### Calculated density, formation energy and mean nearest-neighbour distance for crystals that contain rhodium

Here are 11 crystals that contain rhodium with their density, formation energy and mean nearest-neighbour distance. These values come from r2SCAN+rVV10 calculations run in the unnamed plane-wave code. The mean atomic mass column needs no calculation at all, since the formula fixes it.

| crystal | structure | density (g/cm³) | mean atomic mass (u) | formation energy (eV/atom) | mean nearest-neighbour distance (Å) |
|---|---|---|---|---|---|
| Al3NiCuRh | Cmcm | 6.588 | 51 | -0.50 | 2.4589 |
| Al3Ni2Rh | P-3m1 | 6.800 | 50 | -0.79 | 2.4998 |
| SrRhGe3 | I4mm | 6.818 | 82 | -0.62 | 2.6030 |
| Al3NiRh2 | P4/mmm | 7.550 | 58 | -0.98 | 2.5312 |
| AlRh | WC type | 7.794 | 65 | -0.81 | 2.5388 |
| Nb6CoRh | Pm-3 | 9.053 | 90 | -0.15 | 2.6066 |
| Nb3Rh | Pm-3n | 9.365 | 95 | -0.31 | 2.6428 |
| AlCuRh2 | P4/mmm | 9.604 | 74 | -0.56 | 2.5530 |
| Ta2Al3Rh | P6_3/mmc | 9.994 | 91 | -0.62 | 2.6146 |
| V3Rh5 | Amm2 | 10.414 | 83 | -0.40 | 2.6101 |
| AuRhSn2 | P-3m1 | 10.951 | 134 | -0.35 | 2.7015 |

As a rough rule, crystals with a higher mean atomic mass here also tend to have a higher formation energy, though not in every case. SrRhGe3 and Al3NiCuRh go against the trend. The mean atomic mass is higher for SrRhGe3 (82 u versus 51 u), but the formation energy of SrRhGe3 (-0.62 eV/atom) is lower than that of Al3NiCuRh (-0.50 eV/atom).